The table below lists the Debye temperature and mean nearest-neighbour distance of 6 crystals with the fcc structure, all calculated with EAM in LAMMPS 22 Jul 2025.

| crystal | elastic Debye temperature (K) | mean nearest-neighbour distance (Å) |
|---|---|---|
| Co | 391.5 | 2.51 |
| Cu | 340.3 | 2.56 |
| Ru | 573.6 | 2.73 |
| Re | 377.0 | 2.76 |
| Zr | 242.2 | 3.20 |
| Pb | 71.5 | 3.50 |

On the whole, crystals with a higher Debye temperature tend to have a smaller mean nearest-neighbour distance, although the trend is not without exceptions. Ru and Co go against this tendency: with a Debye temperature of 573.6 K, Ru exceeds Co (391.5 K) in this respect, yet its mean nearest-neighbour distance, 2.73 Å, is larger than that of Co, 2.51 Å. Pb stands out with the largest mean nearest-neighbour distance, 3.50 Å, whereas the smallest value, 2.51 Å, is found for Co.